Point defects in crystals that contain titanium, change in volume per atom and maximum gap near the Fermi level

Below are 17 point defects in crystals that contain titanium with their change in volume per atom and maximum gap near the Fermi level. All values were calculated in the unnamed code at the HSE06 level.

```
crystal	crystal structure	defect	change in volume (%)	max. gap near the Fermi level (eV)
TiZnO3	R-3	25% Cd	3.474	4.8
BaTiO3	Amm2	12.5% Lu	-2.667	3.7
TiAl2O5	Cmcm	Se-doped, cell of 48 atoms	5.448	3.4
MgTi2O5	Cmcm	Se-doped, cell of 48 atoms	3.219	3.1
Sr2TiO4	I4/mmm	2.78% Se	2.462	3.0
CaTiGeO5	C2/c	Cl-doped, cell of 32 atoms	3.948	2.9
Sr3Ti2O7	I4/mmm	Se-doped, cell of 48 atoms	3.970	2.7
BaTiS4	C2/c	Zr-doped, cell of 48 atoms	0.991	2.4
Ti3PbO7	P2_1/m	Ag-doped, cell of 44 atoms	-0.735	1.9
TiO2	rutile	Mo-doped, cell of 48 atoms	0.664	1.5
CaTiO3	Pnma	P-doped, cell of 40 atoms	5.531	1.4
Ti4Bi2O11	C2/m	P-doped, cell of 34 atoms	6.048	1.2
SrTiO3	I4/mcm	Ag-doped, cell of 40 atoms	1.125	1.0
PbTiO3	P4mm	Si-doped, cell of 30 atoms	6.963	0.9
TiFe4Si3	P4/mmm	Sb-doped, cell of 32 atoms	2.739	0.9
TiS2	Fd-3m	12.5% Se	0.883	0.6
MgTiNi2Sb2	I-42d	6.25% Te	0.097	0.4
```

In this table the change in volume per atom and the maximum gap near the Fermi level show no clear relation.